## Calculated volume per atom and density of crystals that contain indium

The volume per atom and density of 12 crystals that contain indium were obtained from r2SCAN+rVV10 calculations performed with VASP and are collected in the table.

| crystal | structure | volume per atom (Å³) | density (g/cm³) |
|---|---|---|---|
| In4Ni3Ag | Im-3m | 16.1 | 9.573 |
| YIn3N4 | Pm-3m | 13.2 | 7.721 |
| GaInTe2 | R-3m | 27.3 | 6.682 |
| InAs | P4/nmm | 24.3 | 6.493 |
| Y6ScInN8 | P2/m | 13.9 | 6.002 |
| Na2InPb | F-43m | 26.7 | 5.711 |
| In2PN | P-4m2 | 20.1 | 5.681 |
| GaIn7GeSe7 | P3m1 | 28.4 | 5.481 |
| Sc2AlInN4 | Pmm2 | 11.0 | 5.428 |
| InCl | Cmcm | 28.1 | 4.433 |
| InBP2 | P-4m2 | 17.7 | 4.401 |
| AlInP2 | P-4m2 | 22.7 | 3.719 |

The extremes of the density are given by In4Ni3Ag with 9.573 g/cm³ at the upper end and by AlInP2 with 3.719 g/cm³ at the lower end. For the crystals listed, the density does not follow the volume per atom in any evident way. Density is obtained as the mean atomic mass divided by the volume per atom. With the mass in u and the volume in Å³, the quotient is multiplied by 1.6605 to give g/cm³.